### Results: density and volume per atom of crystals of two elements

This page collects the density and volume per atom of 9 crystals of two elements, as calculated with SevenNet-0+D3(BJ) in SevenNet. The mean atomic mass depends only on the formula, so it is not an outcome of the calculations.

```
crystal,density (g/cm³),volume per atom (Å³),mean atomic mass (u)
SiO2 (rutile),4.2,7.910,20.0
Si3N4 (P6_3/m),3.2,10.456,20.0
CS2 (Pnma),1.5,28.595,25.4
TiO2 (C222_1),1.8,24.559,26.6
TiCl4 (P2/c),2.6,24.274,37.9
BiF5 (I4/m),5.3,15.907,50.7
ZrSe2 (P4_2/nmc),6.0,23.177,83.1
In2Te3 (Cm),5.8,34.935,122.5
HfTe5 (Cmcm),7.2,31.474,136.1
```

On the whole, crystals with a larger volume per atom also have a higher mean atomic mass, though the trend is not strict. Comparing CS2 and BiF5 shows an exception. The volume per atom is larger for CS2 (28.595 Å³) than for BiF5 (15.907 Å³). The mean atomic mass, however, is lower for CS2 (25.4 u) than for BiF5 (50.7 u). Another counter-example: although TiO2 has a larger volume per atom than ZrSe2 (24.559 Å³ and 23.177 Å³ respectively), its mean atomic mass is lower, at 26.6 u compared with 83.1 u. In2Te3 has the largest volume per atom in the table, at 34.935 Å³, while SiO2 has the smallest volume per atom, at 7.910 Å³.